I calculated the mean nearest-neighbour distance, density and maximum zone-centre phonon frequency without LO shift of 9 crystals of space group Cm that contain oxygen with PET-OMat-S, using UPET, and the values are collected in the table below.

```
crystal     mean nearest-neighbour distance (Å)  density (g/cm³)  max. phonon at Γ, no LO shift (cm⁻¹)
Ta2NbAsO10                                 1.88            6.185                                956.97
Ta2FeBiO8                                  2.01            8.000                                810.79
Mg3CdO4                                    2.02            3.883                                532.34
Ta3VN4O4                                   1.91            7.463                                925.27
Mn2BiSbO6                                  2.01            6.599                                612.16
TaVMoO8                                    1.80            5.003                                917.05
HfVO4                                      1.90            5.974                                860.20
ZnCdSn2O4                                  2.06            5.359                                605.10
Li4VInO6                                   1.83            3.316                                818.12
```

Of all the crystals here, Ta2NbAsO10 has the highest maximum zone-centre phonon frequency without LO shift, 956.97 cm⁻¹, and Mg3CdO4 the lowest maximum zone-centre phonon frequency without LO shift, 532.34 cm⁻¹. I see a general trend: a larger mean nearest-neighbour distance usually comes with a lower maximum zone-centre phonon frequency without LO shift. Ta3VN4O4 and Li4VInO6 don't fit the trend. Although Ta3VN4O4 has the larger mean nearest-neighbour distance (1.91 Å versus 1.83 Å), its maximum zone-centre phonon frequency without LO shift is higher: 925.27 cm⁻¹ against 818.12 cm⁻¹. Ta2FeBiO8 and Mg3CdO4 have nearly the same mean nearest-neighbour distance (2.01 Å and 2.02 Å), but their maximum zone-centre phonon frequencies without LO shift differ clearly: 810.79 cm⁻¹ and 532.34 cm⁻¹. Split by whether they contain tantalum, the crystals give mean maximum zone-centre phonon frequencies without LO shift of 902.52 cm⁻¹ (those 4) and 685.58 cm⁻¹ (the rest).

Whether all these crystals can be made is not something these calculations reveal, and some of them exist only on paper.